Calculated surface energy and minimum direct gap of films that contain tellurium

We calculated the surface energy and minimum direct gap of 15 films that contain tellurium with PBEsol. The calculations used VASP. The table gives the results.

| crystal | crystal structure | film | surface energy (J/m²) | minimum direct gap (eV) |
|---|---|---|---|---|
| Pb2TeSe(110) | P4mm | 6.3 Å | 0.172 | 0.9 |
| ZnCdTe2(11-20) | P3m1 | 8.8 Å | 0.230 | 1.8 |
| Cd4HgTe4Se(100) | Imm2 | 9.1 Å | 0.244 | 1.2 |
| ZnCd4Te4Se(11-20) | R3m | 8.9 Å | 0.261 | 1.4 |
| Zn5Te3Se2(11-20) | R3m | 4.2 Å | 0.269 | 2.4 |
| GeSb2Te2Se2(0001) | R-3m | 13.0 Å | 0.278 | 0.6 |
| RbHfAgTe3(001) | P2_1/m | 10.0 Å | 0.279 | 0.8 |
| Li2Te(111) | antifluorite | 3.7 Å | 0.293 | 3.1 |
| GaAgTe2(110) | I-42d | 6.7 Å | 0.299 | 1.0 |
| TlBiTe2(11-20) | R-3m | 9.0 Å | 0.334 | 0.9 |
| ZnTe(110) | zinc blende | 12.9 Å | 0.337 | 1.7 |
| MgTe(11-20) | wurtzite | 11.4 Å | 0.339 | 2.6 |
| ZnCdTeSe(11-20) | R3m | 6.5 Å | 0.353 | 1.5 |
| InTlTe2(101) | I4/mcm | 10.8 Å | 0.404 | 0.9 |
| Pb3Te2Se(10-10) | P-3m1 | 15.5 Å | 0.421 | 0.5 |

The minimum direct gap does not follow the surface energy in any clear way here.